**The density of states near the Fermi level, work function, maximum atomic spin moment and surface energy of films with (001) faces**

For this exercise, the density of states near the Fermi level, work function, maximum atomic spin moment and surface energy of 6 films with (001) faces were calculated with PBE, using SIESTA 5.4.2, and collected in the table below.

<table>
<tr><th>crystal</th><th>crystal structure</th><th>film</th><th>DOS within 0.2 eV of the Fermi level (states/eV per atom)</th><th>work function (eV)</th><th>max. spin moment of an atom (μB)</th><th>surface energy (J/m²)</th></tr>
<tr><td>VMnO4(001)</td><td>P2_1/c</td><td>9.8 Å</td><td>0.3</td><td>5.3</td><td>3.636</td><td>0.886</td></tr>
<tr><td>Fe2CoRh(001)</td><td>Cmcm</td><td>6.2 Å</td><td>0.7</td><td>4.6</td><td>3.093</td><td>2.265</td></tr>
<tr><td>Fe(001)</td><td>Fd-3m</td><td>7.7 Å</td><td>0.9</td><td>3.6</td><td>2.924</td><td>2.925</td></tr>
<tr><td>MnO2(001)</td><td>rutile</td><td>7.2 Å</td><td>0.5</td><td>5.3</td><td>2.853</td><td>1.911</td></tr>
<tr><td>Fe4B3(001)</td><td>C2/c</td><td>3.7 Å</td><td>0.8</td><td>4.3</td><td>2.416</td><td>3.499</td></tr>
<tr><td>Co(001)</td><td>fcc</td><td>19.4 Å</td><td>1.2</td><td>4.3</td><td>1.861</td><td>2.785</td></tr>
</table>

The table showed a tendency for the maximum atomic spin moment to be smaller in crystals whose density of states near the Fermi level was higher. Comparing Fe2CoRh(001) with MnO2(001) gave a counterexample. The density of states near the Fermi level of Fe2CoRh(001), 0.7 states/eV per atom, was higher than that of MnO2(001), 0.5 states/eV per atom, whereas its maximum atomic spin moment, 3.093 μB, was larger than the 2.853 μB found for MnO2(001). Of all entries, VMnO4(001) had the largest maximum atomic spin moment (3.636 μB) and Co(001) the smallest maximum atomic spin moment (1.861 μB).